### Table of distance to the site's neighbours and change in volume per atom for point defects in crystals that contain platinum

The following table covers 6 point defects in crystals that contain platinum and gives their distance to the site's neighbours and change in volume per atom as calculated with PET-OMat-S in UPET.

| crystal | crystal structure | defect | mean distance to neighbours (Å) | change in volume (%) |
|---|---|---|---|---|
| TiPt8 | I4/mmm | 6.25% Ni | 2.77 | -1.42 |
| Pt2SiGe | Pm | 25% Al | 2.70 | 0.40 |
| Al6NiPt3 | P3m1 | 16.7% Hg | 2.68 | 5.36 |
| Ni7Pt | C2/m | 3.57% Pd | 2.59 | 1.26 |
| PtGe2 | Pnnm | 25% Ga, +1% biaxial strain in the (100) plane | 2.59 | 1.08 |
| MnPt7 | Fm-3m | Fe-doped, cell of 32 atoms | 2.78 | -0.22 |

A larger distance to the site's neighbours usually goes with a smaller change in volume per atom in this set. The trend fails for Al6NiPt3 with 16.7% Hg against PtGe2 with 25% Ga: Al6NiPt3 with 16.7% Hg leads in distance to the site's neighbours (2.68 Å against 2.59 Å), but its change in volume per atom is larger (5.36 % against 1.08 %).